Exercise: gap between filled and empty levels and defect formation energy of point defects in crystals that contain germanium

Below are 9 point defects in crystals that contain germanium. Their gap between filled and empty levels and defect formation energy were computed at the PBEsol level with SIESTA 5.4.2.

\begin{tabular}{lrrrr}
\hline
crystal & crystal structure & defect & gap between filled and empty levels (eV) & defect formation energy (eV) \\
\hline
Si3GeSn2N8 & Pm & Si vacancy (site 3 of 3), cell of 27 atoms & 0.1 & 9.61 \\
Hf3GeO8 & P-4m2 & Ge-on-Hf antisite (site 1 of 2), cell of 24 atoms & 4.7 & 5.53 \\
Si3Ge3N8 & Pm & N vacancy (site 4 of 8), cell of 27 atoms & 0.0 & 4.60 \\
SiGeO4 & P2\_1 & O vacancy (site 2 of 4), cell of 23 atoms & 3.8 & 2.89 \\
Ge3N4 & Fd-3m & N vacancy, cell of 27 atoms & 0.0 & 2.57 \\
GeS & R3m & Ge-on-S antisite, cell of 32 atoms & 0.0 & 1.16 \\
Si12Ge3Sn & Cm & Ge-on-Si antisite (site 5 of 12), cell of 32 atoms & 0.2 & 0.01 \\
Si2GeSn & Pmm2 & Ge-on-Sn antisite (site 2 of 2), cell of 24 atoms & 0.2 & -0.26 \\
SiGeSn2O8 & P2/m & Si-on-Ge antisite, cell of 48 atoms & 1.2 & -3.09 \\
\hline
\end{tabular}

Some crystals here contain oxygen, namely 3 of them. Their gap between filled and empty levels averages 3.2 eV. The rest average 0.1 eV. We look for a trend between the gap between filled and empty levels and the defect formation energy. This table shows none. Two conventions apply. The defects are neutral. Their energies are for atoms exchanged with the pure elements.